Below you'll find 14 crystals that contain selenium with their band gaps. These are calculated values. The method was r2SCAN, run in VASP 6.6.1. Before these calculations, the structures were relaxed with PBEsol. Mean atomic mass needs no calculation here. The formula alone gives it.

<table>
<tr><th>crystal</th><th>structure</th><th>mean atomic mass (u)</th><th>band gap (eV)</th></tr>
<tr><td>AuBiSe2</td><td>P3m1</td><td>141.0</td><td>0.0</td></tr>
<tr><td>CdPbTeSe</td><td>Amm2</td><td>131.5</td><td>0.0</td></tr>
<tr><td>ZrHf3Se8</td><td>Pmm2</td><td>104.9</td><td>0.5</td></tr>
<tr><td>NiPdTe2Se2</td><td>P2</td><td>96.4</td><td>0.0</td></tr>
<tr><td>Cs2SeBr6</td><td>Fm-3m</td><td>91.6</td><td>2.0</td></tr>
<tr><td>ZnCdSe2</td><td>P3m1</td><td>83.9</td><td>1.3</td></tr>
<tr><td>Mn2TeSe</td><td>P-4m2</td><td>79.1</td><td>0.2</td></tr>
<tr><td>Zn4TeSe3</td><td>P3m1</td><td>78.3</td><td>1.1</td></tr>
<tr><td>Li2TaNbSe6</td><td>P4/m</td><td>76.2</td><td>0.0</td></tr>
<tr><td>ZnSe</td><td>zinc blende</td><td>72.2</td><td>1.9</td></tr>
<tr><td>La4SeS3O4</td><td>Cm</td><td>66.2</td><td>1.4</td></tr>
<tr><td>MgZnSe2</td><td>Cm</td><td>61.9</td><td>2.5</td></tr>
<tr><td>Li2AlInSe4</td><td>I-4</td><td>58.9</td><td>2.8</td></tr>
<tr><td>Mg2Zn3Se2S3</td><td>R3m</td><td>49.9</td><td>2.5</td></tr>
</table>

Band gap and mean atomic mass mostly move in opposite directions. Where the band gap is larger, the mean atomic mass is usually lower. Cs2SeBr6 is one case that doesn't fit. Its band gap of 2.0 eV is larger than the 0.0 eV of Li2TaNbSe6. Its mean atomic mass of 91.6 u is higher than the 76.2 u of Li2TaNbSe6. 4 crystals in the table contain tellurium. Their mean band gap is 0.3 eV, against 1.5 eV for the others.